Here we have 14 point defects in crystals that contain oxygen, and for each one the gap between filled and empty levels and maximum atomic spin moment were calculated with r2SCANh, using the unnamed code. The starting point is a set of structures relaxed with r2SCAN, a different method from the one behind these results.

| crystal | crystal structure | defect | gap between filled and empty levels (eV) | max. spin moment of an atom (μB) |
|---|---|---|---|---|
| AlBO3 | R-3c | Zn-doped, cell of 40 atoms | 0.0 | 0.1 |
| CaMo2PbO8 | I-4 | H interstitial, cell of 25 atoms | 1.8 | 0.4 |
| Zr2HfTiO8 | I-4 | Bi-doped, cell of 48 atoms | 1.1 | 0.1 |
| Mg2SiO4 | spinel | Sb-doped, cell of 56 atoms | 1.9 | 0.2 |
| ZrTi3O8 | Pm | Ti interstitial, cell of 25 atoms | 1.0 | 0.7 |
| NaCNO | R3m | N vacancy, cell of 51 atoms | 0.0 | 0.2 |
| MgMoO4 | C2/m | In-doped, cell of 24 atoms | 0.2 | 0.3 |
| Sc2AlGaO6 | Cm | Sc vacancy (6-fold site), cell of 29 atoms | 1.5 | 0.8 |
| Ba2MnMoO6 | Fm-3m | Mn interstitial, cell of 31 atoms | 0.3 | 4.1 |
| WO3 | P6/mmm | 11.1% Cu | 0.0 | 1.2 |
| CaMoO4 | I4_1/a | V-doped, cell of 48 atoms | 0.6 | 0.2 |
| Na2MgC2O6 | R-3 | Cl-doped, cell of 44 atoms | 3.4 | 0.2 |
| Ni2SiO4 | spinel | S-doped, cell of 28 atoms | 2.7 | 1.7 |
| CaO2 | C2/c | Na-doped, cell of 54 atoms | 0.3 | 0.1 |

In this table the maximum atomic spin moment and the gap between filled and empty levels don't show any clear relation to each other. Averaged over the 3 crystals that contain magnesium, the gap between filled and empty levels is 1.8 eV. For the remaining ones it is 0.8 eV.